Surface energy and work function of films with (111) faces

For 15 films with (111) faces, the table gives the surface energy and work function. These values come from calculations with PBE, carried out in GPAW.

| crystal | crystal structure | film | surface energy (J/m²) | work function (eV) |
|---|---|---|---|---|
| Au(111) | fcc | 7.2 Å | 0.70 | 5.18 |
| Sr2CoH6(111) | Fm-3m | 4.3 Å | 0.50 | 1.34 |
| In(111) | fcc | 8.3 Å | 0.31 | 3.83 |
| Al3Ag(111) | Cu3Au type | 14.1 Å | 0.60 | 4.06 |
| NiCu2(111) | fluorite | 15.9 Å | 1.03 | 5.00 |
| InAg3(111) | Cu3Au type | 9.8 Å | 0.61 | 4.36 |
| Ir2P(111) | antifluorite | 12.9 Å | 1.85 | 4.96 |
| Ag2Ru(111) | antifluorite | 14.4 Å | 0.81 | 4.81 |
| TiH2(111) | fluorite | 17.9 Å | 1.27 | 4.14 |
| TaIr3(111) | Cu3Au type | 6.8 Å | 2.68 | 5.18 |
| Fe3Pd(111) | Cu3Au type | 4.3 Å | 1.83 | 4.62 |
| MgIn3(111) | Cu3Au type | 8.0 Å | 0.36 | 3.83 |
| Sr3Ca(111) | Cu3Au type | 10.2 Å | 0.36 | 2.63 |
| Rh(111) | fcc | 8.7 Å | 1.99 | 5.13 |
| Cu3Au(111) | Cu3Au type | 10.9 Å | 1.14 | 4.85 |

If we compare the work function with the surface energy, we find that the two rise together for the most part. One exception is Au(111) compared with Fe3Pd(111). Although the work function of Au(111) is larger, at 5.18 eV against 4.62 eV, its surface energy of 0.70 J/m² is lower than the 1.83 J/m² of Fe3Pd(111). Another case runs against the tendency. Ag2Ru(111) has a larger work function than TiH2(111), 4.81 eV compared with 4.14 eV, but its surface energy of 0.81 J/m² is lower than the 1.27 J/m² found for TiH2(111). With work functions of 5.18 eV and 5.13 eV, Au(111) and Rh(111) are nearly level, whereas their surface energies of 0.70 J/m² and 1.99 J/m² are not.